# Selenium-doped crystals and their substitution energy, distance to the site's neighbours and gap between filled and empty levels

I calculated the substitution energy, distance to the site's neighbours and gap between filled and empty levels of 14 selenium-doped crystals with r2SCAN, running the unnamed code, and set out the values in the table below.

```
crystal       crystal structure                                                             defect  substitution energy (eV)  mean distance to neighbours (Å)  gap between filled and empty levels (eV)
KNbO3                      P4mm                                         Se-doped, cell of 40 atoms                       5.5                           2.4182                                      1.04
Sr2TiO4                  I4/mmm                                         Se-doped, cell of 35 atoms                       6.3                           2.4003                                      1.88
MgSiO3                     Pnma                                         Se-doped, cell of 40 atoms                       8.8                           2.2801                                      4.60
MgTi2O5                    Cmcm                                         Se-doped, cell of 48 atoms                       6.1                           2.4592                                      2.09
SiC                      P6_3mc                                         Se-doped, cell of 48 atoms                       6.4                           2.0657                                      0.00
Ga6In2Sb3As5               P3m1                                         Se-doped, cell of 48 atoms                      -0.8                           2.6633                                      0.00
ZnS                         R3m                                         Se-doped, cell of 40 atoms                       0.4                           2.4177                                      2.65
InTe                     I4/mcm  Se-doped, +1% biaxial strain in the (001) plane, cell of 32 atoms                      -0.3                           2.6378                                      0.18
NbGaO4                     C2/m                                         Se-doped, cell of 36 atoms                       5.1                           2.3622                                      2.32
YGaO3                    P6_3cm                                         Se-doped, cell of 30 atoms                       4.4                           2.2827                                      2.77
Zn2BiSbO6                   R-3                                         Se-doped, cell of 30 atoms                       2.6                           2.5902                                      2.76
ZnHgS2                   P6_3mc                                         Se-doped, cell of 32 atoms                       0.1                           2.5140                                      0.80
Ta2O5                      Cmmm                                         Se-doped, cell of 42 atoms                       4.8                           2.5673                                      1.85
V2O5                       Pmmn                                         Se-doped, cell of 28 atoms                       3.2                           2.1240                                      1.09
```

No crystal in the table exceeds Se-doped MgSiO3 in substitution energy (8.8 eV), and none falls below Se-doped Ga6In2Sb3As5 (-0.8 eV). On the whole, crystals with a higher substitution energy have a smaller distance to the site's neighbours, although there are exceptions. I note an exception in Se-doped MgTi2O5 and Se-doped V2O5. Although Se-doped MgTi2O5 has a higher substitution energy (6.1 eV) than Se-doped V2O5 (3.2 eV), its distance to the site's neighbours of 2.4592 Å is larger than the 2.1240 Å found for Se-doped V2O5. The 9 crystals that contain oxygen have a mean substitution energy of 5.2 eV, the others one of 1.2 eV.

For the defect energies, I take the pure elements as the source and sink of atoms and consider only neutral defects.